This table brings together the minimum direct gaps of 14 crystals of three elements. The numbers come from calculations with HSE06@PBE in GPAW 26.7.0. We took structures that had already been relaxed with r2SCAN. Mean atomic masses are included for reference. They come from the formulas, not from the calculations.

| crystal | mean atomic mass (u) | minimum direct gap (eV) |
|---|---|---|
| HfSnO4 (P-42_1m) | 60.2 | 4.4 |
| ZnSiO3 (Cm) | 28.3 | 2.7 |
| Al2PN (Cm) | 24.7 | 3.3 |
| Hf3SnO8 (Cmmm) | 65.2 | 3.8 |
| CdPt3O6 (Cmmm) | 79.4 | 1.1 |
| Ge4Te3Se (C2/m) | 94.0 | 0.6 |
| Ge3N2O3 (Cmc2_1) | 36.7 | 2.8 |
| Si3GeO8 (P3m1) | 23.7 | 6.7 |
| Sr3As2O8 (R-3m) | 41.6 | 6.1 |
| HfSn3O8 (I-42m) | 55.2 | 3.6 |
| Zn4TeS3 (Cm) | 60.7 | 1.8 |
| Rb2AgI3 (P-3m1) | 109.9 | 3.5 |
| ZrSnO3 (P4mm) | 51.6 | 3.0 |
| KBaI3 (R-3) | 111.4 | 5.0 |

Among these crystals, Si3GeO8 has the largest minimum direct gap, at 6.7 eV, while Ge4Te3Se has the smallest minimum direct gap, at 0.6 eV. We see no clear connection between the minimum direct gap and the mean atomic mass across these crystals.